## Table of density of states near the Fermi level and distance to the site's neighbours for point defects in crystals that contain barium

Calculations with r2SCAN in the unnamed code yield the density of states near the Fermi level and distance to the site's neighbours of 11 point defects in crystals that contain barium, which the table collects.

```json
[
  {"crystal": "BaZnPdSb2", "crystal structure": "P4/nmm", "defect": "Pb-doped, cell of 30 atoms", "DOS within 0.4 eV of the Fermi level (states/eV per atom)": 0.3, "mean distance to neighbours (Å)": 2.83},
  {"crystal": "BaMgAgGe2", "crystal structure": "I-4m2", "defect": "As-doped, cell of 25 atoms", "DOS within 0.4 eV of the Fermi level (states/eV per atom)": 0.2, "mean distance to neighbours (Å)": 2.78},
  {"crystal": "BaAg2Ge2", "crystal structure": "I4/mmm", "defect": "10% Ga", "DOS within 0.4 eV of the Fermi level (states/eV per atom)": 0.4, "mean distance to neighbours (Å)": 2.66},
  {"crystal": "BaCo2Ge2", "crystal structure": "I4/mmm", "defect": "25% Zn", "DOS within 0.4 eV of the Fermi level (states/eV per atom)": 0.6, "mean distance to neighbours (Å)": 2.49},
  {"crystal": "BaCu6As2", "crystal structure": "P4/mmm", "defect": "Ge-doped, cell of 36 atoms", "DOS within 0.4 eV of the Fermi level (states/eV per atom)": 0.3, "mean distance to neighbours (Å)": 2.44},
  {"crystal": "Ba2IrO4", "crystal structure": "I4/mmm", "defect": "Se-doped, cell of 35 atoms", "DOS within 0.4 eV of the Fermi level (states/eV per atom)": 0.5, "mean distance to neighbours (Å)": 2.43},
  {"crystal": "Ba3ZrNb2O9", "crystal structure": "P-3m1", "defect": "25% Bi", "DOS within 0.4 eV of the Fermi level (states/eV per atom)": 0.1, "mean distance to neighbours (Å)": 2.32},
  {"crystal": "BaRuO3", "crystal structure": "R-3m", "defect": "Bi-doped, cell of 30 atoms", "DOS within 0.4 eV of the Fermi level (states/eV per atom)": 0.6, "mean distance to neighbours (Å)": 2.31},
  {"crystal": "BaBiO3", "crystal structure": "C2/m", "defect": "16.7% N", "DOS within 0.4 eV of the Fermi level (states/eV per atom)": 0.1, "mean distance to neighbours (Å)": 2.11},
  {"crystal": "BaFeO3", "crystal structure": "P6_3/mmc", "defect": "Mn-doped, cell of 30 atoms", "DOS within 0.4 eV of the Fermi level (states/eV per atom)": 0.2, "mean distance to neighbours (Å)": 1.91},
  {"crystal": "BaN2", "crystal structure": "C2/c", "defect": "Se-doped, cell of 24 atoms", "DOS within 0.4 eV of the Fermi level (states/eV per atom)": 0.5, "mean distance to neighbours (Å)": 1.82}
]
```

Between distance to the site's neighbours and density of states near the Fermi level, the values in the table reveal no clear connection.